This table covers 16 crystals that contain nitrogen. It gives their minimum optical phonon frequency and static permittivity, calculated with PBEsol. The program was VASP 6.6.1.

```
crystal             min. optical phonon at Γ (cm⁻¹)  static relative permittivity
KNaZrN2 (P-4m2)                               75.35                          24.5
Y2C3N6 (C2/m)                                109.12                          11.1
NaSnN (P6_3mc)                                36.55                          13.6
Li4BrN (R-3m)                                117.56                           9.8
InBN2 (I-42d)                                180.02                          14.3
Sc2AlN3 (I-4m2)                              173.35                          11.9
Sc2AlGaN4 (Cm)                               131.57                          52.1
ZrSi4GeN8 (F-43m)                            216.72                          15.1
LiCSN (R3m)                                   98.04                           4.1
GaAl3N4 (Pm-3m)                              226.58                          23.2
ScAl2Ga3N6 (P-4m2)                            93.20                          10.4
CuSeCN (R3m)                                 121.62                           5.9
CsNO3 (R3m)                                   86.53                           4.7
Sc2Al2GaN5 (R-3m)                            108.32                          38.8
AlGaInN3 (C2/m)                              111.81                          43.3
Al2Ga3InN6 (P31m)                            131.85                          10.4
```

The highest minimum optical phonon frequency belongs to GaAl3N4, at 226.58 cm⁻¹. The lowest minimum optical phonon frequency belongs to NaSnN, at 36.55 cm⁻¹. There is no clear link between the static permittivity and the minimum optical phonon frequency in these data.